**Numerical experiment: volume per atom and minimum optical phonon frequency of crystals that contain copper**

The table lists the volume per atom and minimum optical phonon frequency of 9 crystals that contain copper, all calculated with SevenNet-0 in SevenNet 0.13.0.

```
crystal             volume per atom (Å³)  min. optical phonon at Γ (cm⁻¹)
Ni3Cu (Cu3Au type)                 10.99                           176.18
Mg5CuO6 (Cm)                       11.38                           103.47
Ni2Cu2N (P4/mmm)                   10.67                            94.46
CeZnCuO4 (I4mm)                    12.44                            78.54
GaCuSe2 (I-42d)                    22.61                            52.31
CuPTe2 (P-4m2)                     26.21                            50.29
MnCuS2 (R-3m)                      15.18                            30.95
K2CuPbI6 (Fm-3m)                   42.77                           -29.21
Ca3CdCu2O6 (P2/m)                  12.91                          -102.30
```

No crystal in the table exceeds Ni3Cu in minimum optical phonon frequency (176.18 cm⁻¹), and none falls below Ca3CdCu2O6 (-102.30 cm⁻¹). The volume per atom and the minimum optical phonon frequency broadly run against each other: crystals whose volume per atom is larger mostly have a lower minimum optical phonon frequency. A departure from this is found for CuPTe2 and Ca3CdCu2O6. Although the volume per atom of CuPTe2 is larger (26.21 Å³ versus 12.91 Å³), its minimum optical phonon frequency is higher (50.29 cm⁻¹ versus -102.30 cm⁻¹). Any negative phonon frequency in the table is to be read as an imaginary frequency. It indicates that the structure is unstable in this form.